The table lists elastic constant C13 and minimum direct gap for 11 crystals that contain oxygen, calculated with PBEsol in VASP.

```
crystal    structure  C13 (GPa)  minimum direct gap (eV)
AlGaIn2O6        R-3      70.02                      2.0
Hf3GeO8          R-3     156.74                      4.1
YAgO2           R-3m      83.12                      3.0
LiCu3O2         R-3m      83.59                      1.3
Sc3BiO6           R3     102.06                      3.0
CaTa2O6        P-31m      59.24                      4.2
Li7BiO6           R3      54.71                      2.3
MgZrAl2O6     P4/mmm     118.36                      2.7
CsNaI2O8        R-3m       6.12                      2.3
Mg2TiGeO6         R3      92.31                      3.3
Ti2AlCuO6         R3     128.74                      1.1
```

Elastic constant C13 ranges from 6.12 GPa for CsNaI2O8 to 156.74 GPa for Hf3GeO8. In this table, minimum direct gap and elastic constant C13 show no clear relation.